### Minimum direct gap, surface energy and ionisation energy of films with (11-20) faces

Below are 11 films with (11-20) faces with their minimum direct gap, surface energy and ionisation energy. We computed them with PBE, using the unnamed plane-wave code.

```
crystal,crystal structure,film,minimum direct gap (eV),surface energy (J/m²),ionisation energy (eV)
BaSrO2(11-20),R-3m,3.8 Å,1.9,0.6,3.1
Ga3SbAs2(11-20),P3m1,8.4 Å,0.9,0.5,4.8
In3AsP2(11-20),P3m1,8.5 Å,1.1,0.5,5.1
GaInN2(11-20),R3m,10.2 Å,0.7,1.2,5.3
InN(11-20),wurtzite,10.7 Å,0.4,1.3,5.3
Al3As2P(11-20),P3m1,6.0 Å,0.5,0.8,5.4
Be3CdTe2S2(11-20),R3m,5.9 Å,1.6,0.3,5.6
Zn3CdSe2S2(11-20),P3m1,10.0 Å,1.7,0.2,5.7
Mg2Cd2TeSe3(11-20),P3m1,6.6 Å,2.0,0.3,5.8
MgCdSe2(11-20),R3m,4.3 Å,2.4,0.3,6.1
ZnS(11-20),wurtzite,5.8 Å,2.7,0.4,6.2
```

- Of all crystals here, InN(11-20) has the highest surface energy (1.3 J/m²) and Zn3CdSe2S2(11-20) the lowest surface energy (0.2 J/m²).
- In most cases, the crystal with the larger minimum direct gap has the lower surface energy.
- ZnS(11-20) is an exception. Its minimum direct gap is larger than that of Zn3CdSe2S2(11-20) (2.7 eV against 1.7 eV), but its surface energy is higher (0.4 J/m² against 0.2 J/m²).
- Of the crystals, 3 contain indium. Their mean surface energy is 1.0 J/m², against 0.4 J/m² for the others.